For 8 crystals that contain sulfur, we calculated the mean nearest-neighbour distance and effective hole mass with PBE, using VASP 6.6.1. The results are given below.

| crystal | mean nearest-neighbour distance (Å) | hole mass (mₑ) |
|---|---|---|
| Si2SeS3 (C2) | 2.18 | 1.34 |
| Tl3SbS4 (I-43m) | 2.69 | 0.71 |
| NaLi4Tl3S4 (P-43m) | 2.84 | 0.76 |
| SrLi2SnS4 (I-42m) | 2.52 | 0.90 |
| MgCd5Te3Se2S (Cm) | 2.68 | 0.22 |
| RbAu3S2 (C2/m) | 2.51 | 1.49 |
| NaCrTeS4 (P2/m) | 2.53 | 1.47 |
| GeS (R3m) | 2.55 | 0.23 |

A larger effective hole mass is, in most cases, accompanied by a smaller mean nearest-neighbour distance. Compared with MgCd5Te3Se2S, NaLi4Tl3S4 has a larger effective hole mass (0.76 mₑ against 0.22 mₑ) but a larger mean nearest-neighbour distance (2.84 Å against 2.68 Å), contrary to the trend. Values of the mean nearest-neighbour distance lie between 2.18 Å, for Si2SeS3, and 2.84 Å, for NaLi4Tl3S4.